The table below lists change in volume per atom and distance to the site's neighbours for 9 bismuth-doped crystals. All values were calculated with r2SCAN in GPAW 26.7.0.

```
crystal      crystal structure                      defect  change in volume (%)  mean distance to neighbours (Å)
SiGe5N8                     Pm  Bi-doped, cell of 28 atoms                 4.740                            2.128
Zr3SiO8                   Cmmm  Bi-doped, cell of 24 atoms                 2.192                            2.221
Pd3Sn               Cu3Au type  Bi-doped, cell of 32 atoms                 0.784                            2.879
PdTe2                     Pa-3  Bi-doped, cell of 24 atoms                 0.548                            2.854
Si7Ge2C3                    Cm  Bi-doped, cell of 36 atoms                 2.217                            2.567
Ba2HfTiO6                Fm-3m  Bi-doped, cell of 40 atoms                 3.804                            2.146
Si5Ge7                      Cm  Bi-doped, cell of 36 atoms                 2.133                            2.663
PbSnS2                  P4/mmm  Bi-doped, cell of 32 atoms                −0.291                            2.878
Si4Ge3Sn2C3               P3m1  Bi-doped, cell of 36 atoms                 1.494                            2.422
```

Bi-doped Pd3Sn has the largest distance to the site's neighbours in the table, at 2.879 Å. Bi-doped SiGe5N8 has the smallest, at 2.128 Å. Sorting by distance to the site's neighbours roughly reverses the order by change in volume per atom. A larger distance to the site's neighbours mostly means a smaller change in volume per atom. Bi-doped Pd3Sn and Bi-doped PdTe2 go against this. Bi-doped Pd3Sn has the larger distance to the site's neighbours (2.879 Å against 2.854 Å), yet its change in volume per atom is larger: 0.784 % against 0.548 %. Grouped by whether they contain tin: mean distance to the site's neighbours is 2.726 Å for the 3 that do and 2.430 Å for those that do not.